# Calculated change in volume per atom and substitution energy for point defects in crystals that contain tantalum

For this exercise we calculated the change in volume per atom and substitution energy of 8 point defects in crystals that contain tantalum with PBEsol, using Quantum ESPRESSO, and collected the results in the table.

```
crystal	crystal structure	defect	change in volume (%)	substitution energy (eV)
TaWN2	P-6m2	P-doped, cell of 36 atoms	2.710	2.1
Ta2C	CdI2 type	P-doped, cell of 27 atoms	2.621	1.7
K3Ta2NbO9	P4/mmm	Cl-doped, cell of 60 atoms	1.905	3.0
TiTaAl2	Cmmm	Hf-doped, cell of 36 atoms	0.735	-0.1
TaN	WC type	C-doped, cell of 36 atoms	0.306	1.9
TaAlRu2	P4/mmm	Ir-doped, cell of 32 atoms	0.058	0.0
Ta2Ni	I4/mcm	Fe-doped, cell of 24 atoms	-0.076	0.2
TaNbP2	Imm2	Ti-doped, cell of 36 atoms	-0.131	-0.3
```

The substitution energy ranges from -0.3 eV for Ti-doped TaNbP2 to 3.0 eV for Cl-doped K3Ta2NbO9. In most cases, the crystal with the higher substitution energy also has the larger change in volume per atom. A counterexample is found in Fe-doped Ta2Ni and Hf-doped TiTaAl2: 0.2 eV against -0.1 eV in substitution energy, so Fe-doped Ta2Ni has the higher substitution energy, but -0.076 % against 0.735 % in change in volume per atom, so its change in volume per atom is smaller.